## Films with (100) faces and their calculated mean nearest-neighbour distance, density of states near the Fermi level, work function and surface energy

In this experiment the mean nearest-neighbour distance, density of states near the Fermi level, work function and surface energy of 11 films with (100) faces were computed with PBEsol, and the unnamed code was used for all runs. The table collects the results.

```json
[
  {"crystal": "Ba2CuO3(100)", "crystal structure": "Immm", "film": "9.4 Å", "mean nearest-neighbour distance (Å)": 2.1219, "DOS within 0.2 eV of the Fermi level (states/eV per atom)": 0.262, "work function (eV)": 2.65, "surface energy (J/m²)": 1.2},
  {"crystal": "MgNi2P(100)", "crystal structure": "Pnma", "film": "9.6 Å", "mean nearest-neighbour distance (Å)": 2.2984, "DOS within 0.2 eV of the Fermi level (states/eV per atom)": 0.411, "work function (eV)": 3.52, "surface energy (J/m²)": 1.6},
  {"crystal": "InPb4Te5(100)", "crystal structure": "I4/mmm", "film": "9.0 Å", "mean nearest-neighbour distance (Å)": 3.0077, "DOS within 0.2 eV of the Fermi level (states/eV per atom)": 0.119, "work function (eV)": 4.06, "surface energy (J/m²)": 0.3},
  {"crystal": "CuAsS(100)", "crystal structure": "Pnma", "film": "16.9 Å", "mean nearest-neighbour distance (Å)": 2.2443, "DOS within 0.2 eV of the Fermi level (states/eV per atom)": 0.065, "work function (eV)": 4.33, "surface energy (J/m²)": 0.5},
  {"crystal": "NiPdGe2(100)", "crystal structure": "Pmn2_1", "film": "5.3 Å", "mean nearest-neighbour distance (Å)": 2.3526, "DOS within 0.2 eV of the Fermi level (states/eV per atom)": 0.440, "work function (eV)": 4.43, "surface energy (J/m²)": 1.4},
  {"crystal": "Ni5Pd(100)", "crystal structure": "C2/m", "film": "11.3 Å", "mean nearest-neighbour distance (Å)": 2.4068, "DOS within 0.2 eV of the Fermi level (states/eV per atom)": 1.755, "work function (eV)": 4.69, "surface energy (J/m²)": 2.5},
  {"crystal": "HfCo2Si2(100)", "crystal structure": "I4/mmm", "film": "3.7 Å", "mean nearest-neighbour distance (Å)": 2.3036, "DOS within 0.2 eV of the Fermi level (states/eV per atom)": 0.861, "work function (eV)": 4.76, "surface energy (J/m²)": 2.6},
  {"crystal": "PdSe2(100)", "crystal structure": "Pa-3", "film": "9.5 Å", "mean nearest-neighbour distance (Å)": 2.4504, "DOS within 0.2 eV of the Fermi level (states/eV per atom)": 0.407, "work function (eV)": 4.81, "surface energy (J/m²)": 0.3},
  {"crystal": "WGe2(100)", "crystal structure": "I4/mmm", "film": "14.9 Å", "mean nearest-neighbour distance (Å)": 2.6473, "DOS within 0.2 eV of the Fermi level (states/eV per atom)": 0.476, "work function (eV)": 4.83, "surface energy (J/m²)": 2.2},
  {"crystal": "Co3Pd2PtO6(100)", "crystal structure": "C2/m", "film": "9.8 Å", "mean nearest-neighbour distance (Å)": 1.8966, "DOS within 0.2 eV of the Fermi level (states/eV per atom)": 0.560, "work function (eV)": 4.90, "surface energy (J/m²)": 1.8},
  {"crystal": "CoNi2Si6(100)", "crystal structure": "Immm", "film": "7.6 Å", "mean nearest-neighbour distance (Å)": 2.3027, "DOS within 0.2 eV of the Fermi level (states/eV per atom)": 0.277, "work function (eV)": 4.97, "surface energy (J/m²)": 1.6}
]
```

Crystals with a higher surface energy tend to have a higher density of states near the Fermi level as well. Ba2CuO3(100) and PdSe2(100) go against this tendency: Ba2CuO3(100) has the higher surface energy (1.2 J/m² against 0.3 J/m²), yet its density of states near the Fermi level is lower, 0.262 states/eV per atom against 0.407 states/eV per atom.